Formation energy, effective electron mass and effective hole mass across crystals that contain sulfur

The numbers below are calculated, not measured. They give formation energy, effective electron mass and effective hole mass for 12 crystals that contain sulfur, from PBE runs in Quantum ESPRESSO.

```
crystal	structure	formation energy (eV/atom)	electron mass (mₑ)	hole mass (mₑ)
Cd10TeSe8S	C222	-0.599	0.053	0.1
MgPb2S3	P-3m1	-0.793	0.323	0.2
Zn3Cd2SeS4	R3m	-0.716	0.132	0.3
Mg8Te3Se4S	P3m1	-1.107	0.215	0.5
AlGaS3	R-3	-0.772	0.133	0.6
In2SeS	Pmn2_1	-0.497	0.324	0.7
InS	Pnnm	-0.520	0.413	0.7
Ba2SnS4	Ama2	-1.455	0.500	0.8
CdSnS3	R-3	-0.416	0.066	0.8
Y2SO2	P-3m1	-3.215	0.675	1.0
BaPbSO5	Cm	-1.888	0.814	2.5
Rb2S3	Cmc2_1	-0.807	0.656	3.4
```

Of all these crystals, BaPbSO5 has the largest effective electron mass and Cd10TeSe8S the smallest. The values are 0.814 mₑ and 0.053 mₑ. Effective hole mass and effective electron mass tend to go together. Where the effective hole mass is larger, the effective electron mass is usually larger too. Compare CdSnS3 with MgPb2S3. CdSnS3 has a larger effective hole mass (0.8 mₑ against 0.2 mₑ). Its effective electron mass, though, is smaller: 0.066 mₑ against 0.323 mₑ. I split the table. The 3 crystals that contain cadmium average 0.084 mₑ in effective electron mass. The remaining ones average 0.450 mₑ.